Calculated distance to the site's neighbours and change in volume per atom for point defects in crystals that contain fluorine

The table below lists 9 point defects in crystals that contain fluorine with their distance to the site's neighbours and change in volume per atom. All values were calculated with PET-OMat-S in UPET 0.3.1.

| crystal | crystal structure | defect | mean distance to neighbours (Å) | change in volume (%) |
|---|---|---|---|---|
| CaF2 | fluorite | 25% K | 2.588 | 7.9 |
| BaF2 | fluorite | 25% Cs | 2.934 | 6.7 |
| BaClF | P4/nmm | Br-doped, cell of 24 atoms | 3.407 | 1.2 |
| Li2CrF6 | P4_2/mnm | Fe-doped, cell of 36 atoms | 1.936 | 0.6 |
| KNiF3 | cubic perovskite | 4.17% O | 1.962 | 0.3 |
| Sr3CdF8 | Pm-3m | Ca-doped, cell of 48 atoms | 2.444 | 0.1 |
| LiNbF6 | R-3 | Ta-doped, cell of 32 atoms | 1.925 | 0.1 |
| InBF4 | Pnma | O-doped, cell of 24 atoms | 1.424 | -0.6 |
| RhF3 | R-3c | 16.7% O | 1.865 | -0.9 |

The change in volume per atom is largest for CaF2 with 25% K (7.9 %) and smallest for RhF3 with 16.7% O (-0.9 %). Crystals with a larger distance to the site's neighbours mostly have a larger change in volume per atom as well.

Br-doped BaClF and CaF2 with 25% K go against this tendency. With a distance to the site's neighbours of 3.407 Å, Br-doped BaClF is above CaF2 with 25% K (2.588 Å), while the change in volume per atom of Br-doped BaClF, 1.2 %, is smaller than that of CaF2 with 25% K, 7.9 %. A further case that runs against the tendency: Ca-doped Sr3CdF8 has a larger distance to the site's neighbours than Fe-doped Li2CrF6 (2.444 Å and 1.936 Å), and still its change in volume per atom is smaller, at 0.1 % compared with 0.6 % for Fe-doped Li2CrF6.